## Table of substitution energy and maximum gap near the Fermi level for point defects in crystals that contain carbon

For 9 point defects in crystals that contain carbon, the substitution energy and maximum gap near the Fermi level were calculated at the PBE level using Quantum ESPRESSO. The results are collected in the following table.

```
crystal,crystal structure,defect,substitution energy (eV),max. gap near the Fermi level (eV)
C,diamond,"N-doped, cell of 54 atoms",4.4,3.163
KAuC2N2,R-3,"Sr-doped, cell of 36 atoms",-0.4,2.534
SiC,wurtzite,"Al-doped, cell of 36 atoms",1.6,2.271
Y2CBrN3,Cmmm,"S-doped, cell of 28 atoms",1.4,2.087
Si2SnC3,Imm2,"N-doped, cell of 30 atoms",-0.6,1.021
MgC2,I4/mmm,"P-doped, cell of 24 atoms",1.4,0.998
TiSiC2,P3m1,"Zr-doped, cell of 32 atoms",0.5,0.979
SiPbC2,P-4m2,"In-doped, cell of 32 atoms",2.2,0.851
GeSiC2,R3m,"Ga-doped, cell of 28 atoms",0.7,0.271
```

Of all entries, N-doped C has the highest substitution energy (4.4 eV) and N-doped Si2SnC3 the lowest (-0.6 eV). No clear trend connects the maximum gap near the Fermi level with the substitution energy for these crystals.

Only neutral defects are considered, and the reference for exchanged atoms is the pure elements.